## Density, mean nearest-neighbour distance and formation energy, calculated for crystals of space group Cmmm

We calculated density, mean nearest-neighbour distance and formation energy for 14 crystals of space group Cmmm with PET-OMat-S, running UPET. The values follow.

| crystal | density (g/cm³) | mean nearest-neighbour distance (Å) | formation energy (eV/atom) |
|---|---|---|---|
| MnIr5 | 19.899 | 2.70 | −0.114 |
| TiTa3Ru4 | 13.226 | 2.69 | −0.427 |
| NiCu | 9.023 | 2.45 | 0.061 |
| ThFeB4 | 8.813 | 1.98 | −0.527 |
| Zn4Ni3Ag | 8.696 | 2.55 | −0.185 |
| Fe7Pd | 8.458 | 2.46 | 0.036 |
| MnFe2Co3 | 8.155 | 2.46 | −0.065 |
| Al6CoRh2Ru3 | 7.617 | 2.56 | −0.789 |
| Ti2AlCo4Ag | 7.485 | 2.51 | −0.302 |
| LaIn2Ni | 7.371 | 2.78 | −0.424 |
| Ge3SnSe4 | 5.649 | 2.85 | −0.252 |
| Al4Sb3N | 5.208 | 2.62 | 0.329 |
| NbPSe4 | 5.119 | 2.55 | −0.169 |
| YNiSi3 | 4.700 | 2.41 | −0.690 |

No clear link between density and formation energy appears here.